The following values are calculated, not measured: maximum shift of a host atom and outward shift of the neighbours for 10 fluorine vacancies, obtained with PBE in Quantum ESPRESSO 7.5.

```
crystal,crystal structure,defect,max. shift of a host atom (Å),mean outward shift of neighbours (Å)
MgZnF4,Cmmm,"F vacancy (next to 1 Mg and 2 Zn), −2% biaxial strain in the (001) plane, cell of 23 atoms",0.145,-0.1
Cu2NF,P-4m2,"F vacancy, cell of 31 atoms",0.213,-0.1
AlF3,ReO3 type,"F vacancy, cell of 31 atoms",0.033,0.0
CrF3,R-3c,"F vacancy, cell of 31 atoms",0.083,0.0
LiF,I4/mmm,"F vacancy, +0.5% biaxial strain in the (001) plane, cell of 31 atoms",0.041,0.0
InHF2,P4/mmm,"F vacancy, cell of 31 atoms",0.350,0.1
Na3HfF8,Cmcm,"F vacancy (next to 2 F and 4 Na), cell of 23 atoms",0.580,0.1
Na2LiF3,P-3m1,"F vacancy (next to 3 Li and 3 Na), cell of 23 atoms",0.154,0.1
CaCuF4,I4/mcm,"F vacancy, cell of 23 atoms",0.366,0.2
RbBiF6,R-3,"F vacancy, +2% biaxial strain in the (0001) plane, cell of 23 atoms",0.629,0.3
```

The F vacancy in AlF3 shows the smallest maximum shift of a host atom (0.033 Å), and the F vacancy in RbBiF6 the largest (0.629 Å). As a rule, though not without exceptions, a larger outward shift of the neighbours goes together with a larger maximum shift of a host atom in this table. One departure from the trend: the F vacancy in AlF3 has a larger outward shift of the neighbours than the F vacancy in MgZnF4 (0.0 Å versus -0.1 Å), while its maximum shift of a host atom is smaller (0.033 Å versus 0.145 Å).